### Results on band gaps for crystals that contain oxygen

The table below lists the band gaps of 15 crystals that contain oxygen, as calculated with PBEsol+D3 in GPAW 26.7.0. The geometries were not relaxed in the present calculations. They had been relaxed earlier with PBEsol. The mean atomic mass is included for reference. It is obtained from the formula and does not depend on the calculations.

```
crystal   structure  band gap (eV)  mean atomic mass (u)
MgAlGaO4       Imma            4.0                    26
SiGeO4     P2_12_12            3.3                    27
GaInO3         C2/m            1.5                    47
BaCO3          R-3c            4.3                    39
Si3GeO8        Immm            3.6                    24
CuBiTeO      P4/nmm            0.0                   104
MgCO3          R-3c            5.0                    17
BaBiO3         C2/m            0.0                    79
CdSO4        Pmn2_1            3.1                    35
CuAuO2        P-3m1            0.0                    73
CaCO3          R-3c            5.0                    20
TeH2O3           P1            3.3                    30
SrCO3          R-3c            4.7                    30
Zn4TeO7       F-43m            0.0                    42
NaNO3          R-3c            3.0                    17
```

A larger band gap is, for the most part, accompanied by a lower mean atomic mass. The comparison of BaCO3 with NaNO3 runs against this tendency. Although the band gap of BaCO3 is larger, at 4.3 eV compared with 3.0 eV, its mean atomic mass of 39 u is higher than the 17 u of NaNO3.